Below are 9 crystals of space group P4/mmm. For each, Young's modulus, elastic constant C33, density and density of states near the Fermi level were calculated with PBE, using Quantum ESPRESSO.

```
crystal    Young's modulus (GPa)  C33 (GPa)  density (g/cm³)  DOS within 0.2 eV of the Fermi level (states/eV per atom)
LiInS                      43.96      121.7              3.8                                                        0.3
TiTaAl5Co                 198.72      226.3              5.8                                                        0.6
LiInSe                     30.88      106.2              4.3                                                        0.4
MnAl                      205.55      144.9              5.1                                                        0.5
InH2F                      68.08      212.3              3.6                                                        0.1
Hf2CN                     466.33      554.4             13.1                                                        0.2
MnPd                      137.01      165.2              9.1                                                        0.4
CuPbPF                     67.69      273.4              6.8                                                        0.2
TiNiSi2                   118.17      265.4              5.3                                                        0.5
```

The elastic constant C33 is highest for Hf2CN (554.4 GPa) and lowest for LiInSe (106.2 GPa). A higher elastic constant C33 mostly goes with a higher density. Compare TiNiSi2 and MnPd. For TiNiSi2, the elastic constant C33 is 265.4 GPa, for MnPd it is 165.2 GPa. So the elastic constant C33 of TiNiSi2 is higher. But the density of TiNiSi2, 5.3 g/cm³, is lower than that of MnPd, 9.1 g/cm³. The mean elastic constant C33 is 146.7 GPa for the 3 crystals that contain indium. It is 271.6 GPa for the rest.

With PBE, calculated volumes usually exceed measured ones slightly. The densities come out slightly low.